Each row holds one of 11 crystals of space group Cmcm. The columns give the formation energy and density of states near the Fermi level, calculated with PBE in Quantum ESPRESSO.

| crystal | formation energy (eV/atom) | DOS within 0.2 eV of the Fermi level (states/eV per atom) |
|---|---|---|
| SrAg2Hg | -0.297 | 0.406 |
| NiCu2Sn | -0.048 | 0.451 |
| ScZr3N | -0.734 | 0.654 |
| InCd2N | 0.439 | 0.269 |
| Zr3AlN | -1.007 | 0.601 |
| HfNi | -0.511 | 0.667 |
| NaHg | -0.256 | 0.390 |
| WSiGe | -0.101 | 0.171 |
| ZrNi | -0.468 | 0.706 |
| CoPbSO | -0.518 | 0.524 |
| YSi | -0.863 | 0.534 |

Among these crystals, the formation energy is highest for InCd2N (0.439 eV/atom). It is lowest for Zr3AlN (-1.007 eV/atom). The formation energy and the density of states near the Fermi level tend to move in opposite directions. Where the formation energy is higher, the density of states near the Fermi level is mostly lower. ZrNi and YSi go against this tendency. ZrNi has the higher formation energy of the two (-0.468 eV/atom against -0.863 eV/atom). Yet its density of states near the Fermi level is higher (0.706 states/eV per atom against 0.534 states/eV per atom). Split the table by whether the crystals contain zirconium. The 3 that do have a mean formation energy of -0.736 eV/atom. The others average -0.269 eV/atom.